Elastic constant C44, minimum direct gap and maximum zone-centre phonon frequency without LO shift of crystals of four elements

Here are 11 crystals of four elements with their elastic constant C44, minimum direct gap and maximum zone-centre phonon frequency without LO shift. The values come from PBEsol calculations run in VASP.

| crystal | structure | C44 (GPa) | minimum direct gap (eV) | max. phonon at Γ, no LO shift (cm⁻¹) |
|---|---|---|---|---|
| Sr2HfSnO6 | P4/m | 93.2 | 3.945 | 771.40 |
| BaMgC2O6 | R-3m | 17.4 | 4.111 | 1455.89 |
| Cu2HgSiS4 | I-42m | 39.4 | 0.501 | 499.95 |
| Cd2HgSeS2 | I-4m2 | 23.6 | 0.266 | 273.52 |
| Ba2LaTaO6 | Fm-3m | 28.4 | 3.450 | 821.32 |
| BaTi2SnO6 | Fm-3m | 110.3 | 1.572 | 774.58 |
| Sc2AlGaSe6 | R3 | 28.5 | 1.241 | 321.12 |
| KLaZr2O6 | P4/mmm | 68.3 | 3.177 | 756.64 |
| K2TaNbO6 | Fm-3m | 96.7 | 1.766 | 899.84 |
| YSc2AlN4 | I4/mmm | 146.8 | 0.276 | 537.68 |
| AlInCu2O4 | R-3m | 24.9 | 1.289 | 747.83 |

Maximum zone-centre phonon frequency without LO shift and minimum direct gap tend to move together here. The crystals with a higher maximum zone-centre phonon frequency without LO shift mostly show a larger minimum direct gap. K2TaNbO6 and Sr2HfSnO6 go against this. K2TaNbO6 has the higher maximum zone-centre phonon frequency without LO shift of the two (899.84 cm⁻¹ against 771.40 cm⁻¹), yet its minimum direct gap is smaller: 1.766 eV against 3.945 eV. A similar maximum zone-centre phonon frequency without LO shift doesn't mean a similar minimum direct gap. KLaZr2O6 has 756.64 cm⁻¹ and AlInCu2O4 has 747.83 cm⁻¹, but their minimum direct gap comes out at 3.177 eV and 1.289 eV.